For 17 crystals of three elements I calculated the formation energy and mean nearest-neighbour distance with rVV10, running the calculations in VASP. The results are in the table that follows.

| crystal | formation energy (eV/atom) | mean nearest-neighbour distance (Å) |
|---|---|---|
| Mg3BeC8 (Immm) | 0.39 | 1.53 |
| VBN2 (P-6m2) | 0.03 | 1.72 |
| HfGeN2 (R3m) | -0.55 | 2.04 |
| BaTiO3 (cubic perovskite) | -3.36 | 2.19 |
| GeSnN2 (R-3m) | 0.48 | 2.34 |
| VMoS4 (C2/m) | -0.84 | 2.39 |
| Mo2SeS3 (P3m1) | -0.86 | 2.46 |
| TiPtSe4 (P2/m) | -0.64 | 2.59 |
| Ta2Al3Cu (R-3m) | -0.37 | 2.64 |
| CdCoSe2 (P-4m2) | -0.01 | 2.65 |
| Mg3Sb2As4 (P-43m) | -0.11 | 2.77 |
| InCu2Au (F-43m) | 0.02 | 2.78 |
| Ti3WTe8 (P-6m2) | -0.38 | 2.81 |
| HfPtTe4 (P2/m) | -0.45 | 2.82 |
| Sb2TeSe2 (R-3m) | -0.18 | 2.95 |
| PtSn3Te8 (P-3m1) | -0.17 | 3.01 |
| GeSb4Te7 (P-3m1) | -0.12 | 3.08 |

In this table I see no clear relation between the formation energy and the mean nearest-neighbour distance. I find the largest mean nearest-neighbour distance for GeSb4Te7, 3.08 Å, and the smallest for Mg3BeC8, 1.53 Å.